Calculations with PBEsol in VASP give the maximum atomic spin moment and density of states near the Fermi level for the 13 crystals of four elements in the table below. We did not relax the structures with the same method: that step had already been done with PBE. The mean atomic mass column is read off the formula of each crystal and was not calculated.

```
crystal	structure	max. spin moment of an atom (μB)	DOS within 0.2 eV of the Fermi level (states/eV per atom)	mean atomic mass (u)
Sr2HfRuO6	P4/mmm	1.4	0.270	55
ZrMnInAu	P4mm	3.1	0.788	114
La2MnCoO6	Fm-3m	2.9	0.497	49
Sr2MgReO6	Fm-3m	0.6	0.398	48
HfTa2CrN4	P3m1	1.7	0.501	81
ZrTaCoSi2	I-4m2	1.1	0.711	77
TaCo3Rh3W	P-4m2	0.1	0.827	106
Co3PtSi2Ge2	Amm2	0.5	0.651	72
MnCdPI	P3m1	3.7	0.503	81
GaTlCo4Re2	R-3m	1.1	1.032	110
FeCo3Ni3Pd	P4mm	2.7	1.183	64
Ca2VSbO6	I4/m	1.8	0.486	35
MnTl2CoBr6	P-3m1	4.3	0.747	100
```

Of all the crystals in the table, FeCo3Ni3Pd has the highest density of states near the Fermi level, 1.183 states/eV per atom, and Sr2HfRuO6 the lowest, 0.270 states/eV per atom. There is a tendency for the density of states near the Fermi level and the mean atomic mass to rise together: crystals with a higher density of states near the Fermi level usually have a higher mean atomic mass. FeCo3Ni3Pd and MnTl2CoBr6 go against this. Although FeCo3Ni3Pd has the higher density of states near the Fermi level of the two (1.183 states/eV per atom and 0.747 states/eV per atom), its mean atomic mass of 64 u is lower than the 100 u of MnTl2CoBr6. Likewise, Co3PtSi2Ge2 has a higher density of states near the Fermi level than HfTa2CrN4 (0.651 states/eV per atom and 0.501 states/eV per atom), while its mean atomic mass is lower: 72 u for Co3PtSi2Ge2 and 81 u for HfTa2CrN4. Take La2MnCoO6 and HfTa2CrN4: their densities of states near the Fermi level (0.497 states/eV per atom and 0.501 states/eV per atom) are close, while their mean atomic masses (49 u and 81 u) are clearly apart. Splitting the table in two, we find a mean density of states near the Fermi level of 0.413 states/eV per atom for the 4 crystals that contain oxygen and of 0.771 states/eV per atom for the rest.